The calculations used SevenNet-l3i5 in SevenNet and cover 10 point defects in crystals that contain phosphorus. For each, the table gives the defect formation energy, maximum shift of a host atom and outward shift of the neighbours.

```
crystal,crystal structure,defect,defect formation energy (eV),max. shift of a host atom (Å),mean outward shift of neighbours (Å)
Ga4In2Sb3P3,Pmm2,"In-on-Ga antisite (next to 4 P), cell of 24 atoms",0.07,0.13,0.12
Al3Ga2InP6,P31m,"In-on-Al antisite, cell of 36 atoms",0.91,0.15,0.14
Al3BAs2P2,P3m1,"As vacancy (next to 1 Al and 3 B), cell of 31 atoms",1.11,1.19,0.91
NiMoP2,P-3m1,"P-on-Mo antisite, +0.8% biaxial strain in the (0001) plane, cell of 36 atoms",1.30,0.33,-0.07
Ga5InAsP5,P3m1,"Ga-on-As antisite, cell of 48 atoms",1.38,0.05,-0.02
Ga5In2P7,Imm2,"Ga-on-P antisite (site 1 of 4), cell of 28 atoms",1.42,0.17,0.06
Ga2AsP,F-43m,"P-on-Ga antisite (next to 2 As and 2 P), cell of 32 atoms",1.80,0.09,-0.02
Ca3Ag3As2P,P-62m,"Ag-on-Ca antisite, cell of 27 atoms",2.80,0.32,-0.03
Al5As3P2,Cm,"As vacancy (site 1 of 3), cell of 29 atoms",3.69,0.41,-0.34
Al4InP5,R3m,"Al vacancy (site 2 of 4), cell of 29 atoms",4.05,0.23,-0.16
```

There is a tendency for the defect formation energy to be lower where the outward shift of the neighbours is larger. The P-on-Ga antisite in Ga2AsP and the P-on-Mo antisite in NiMoP2 run against this tendency. The P-on-Ga antisite in Ga2AsP has the larger outward shift of the neighbours of the two (−0.02 Å against −0.07 Å), yet its defect formation energy is higher (1.80 eV against 1.30 eV). Across the table, the outward shift of the neighbours spans from −0.34 Å for the As vacancy in Al5As3P2 up to 0.91 Å for the As vacancy in Al3BAs2P2.

All defects are neutral. Their energies refer to atoms exchanged with the pure elements.